The table below lists the Young's modulus and formation energy of 13 crystals that contain tellurium, calculated with PBEsol in the unnamed code.

| crystal | Young's modulus (GPa) | formation energy (eV/atom) |
|---|---|---|
| ZnTe (rock salt) | 62 | -0.1635 |
| ZnCdTe2 (Cm) | 48 | -0.3839 |
| Th4As3PTe4 (I-42m) | 105 | -1.1865 |
| Zn4CdTe4Se (Imm2) | 58 | -0.4386 |
| ZnSnTe2 (Cm) | 53 | -0.2226 |
| GeSn2Te2Se2 (C2/m) | 37 | -0.2193 |
| Mg2Zn2TeSe3 (R3m) | 50 | -0.7934 |
| Hg5Te2Se2S (R3m) | 37 | -0.1575 |
| Mg4ZnCd3Te8 (R3m) | 36 | -0.5962 |
| KAgTe (P4/nmm) | 31 | -0.5931 |
| CdPb3Te4 (Pm-3m) | 61 | -0.3211 |
| GaIn3Te4 (Cmmm) | 50 | -0.2637 |
| TlCuTe2 (I-42d) | 45 | -0.0748 |

The highest formation energy in the table is that of TlCuTe2, at -0.0748 eV/atom, whereas Th4As3PTe4, at -1.1865 eV/atom, has the lowest. We find no systematic dependence of the Young's modulus on the formation energy among these crystals. Calculations of this kind do not establish whether all of these crystals can be made, and some of them exist only on paper.